The minimum direct gaps listed here for 11 crystals that contain indium are calculated values. We obtained them with PBE+SOC in GPAW. The atomic positions and cell shapes were taken from a prior relaxation with PBEsol. The column with the mean atomic mass was not calculated. It is simply worked out from the chemical formula.

| crystal | structure | mean atomic mass (u) | minimum direct gap (eV) |
|---|---|---|---|
| GaInAsP | P3m1 | 72.61 | 0.3 |
| Ga4InSb2P3 | Cm | 73.02 | 0.3 |
| LaAlInN3 | P3m1 | 53.79 | 0.7 |
| GaIn2P3 | I-4m2 | 65.38 | 0.8 |
| AlInAsP | Pmm2 | 61.92 | 1.1 |
| Al2InN3 | P3m1 | 35.13 | 1.2 |
| GaIn3O6 | R3 | 51.02 | 1.5 |
| YScInN3 | Imm2 | 48.45 | 1.6 |
| YAlInN3 | P3m1 | 45.45 | 2.0 |
| AlGaInN3 | P3m1 | 42.26 | 2.0 |
| Sc2InN3 | P-3m1 | 41.13 | 2.1 |

- As a rule, the minimum direct gap is smaller where the mean atomic mass is higher. This is a tendency, not a strict law.
- YAlInN3 and Al2InN3 go against this tendency. YAlInN3 has the higher mean atomic mass of the two (45.45 u against 35.13 u), yet its minimum direct gap (2.0 eV) is larger than that of Al2InN3 (1.2 eV).
- If you separate the 4 crystals that contain phosphorus from the others, their mean minimum direct gap is 0.6 eV, against 1.6 eV for the remainder.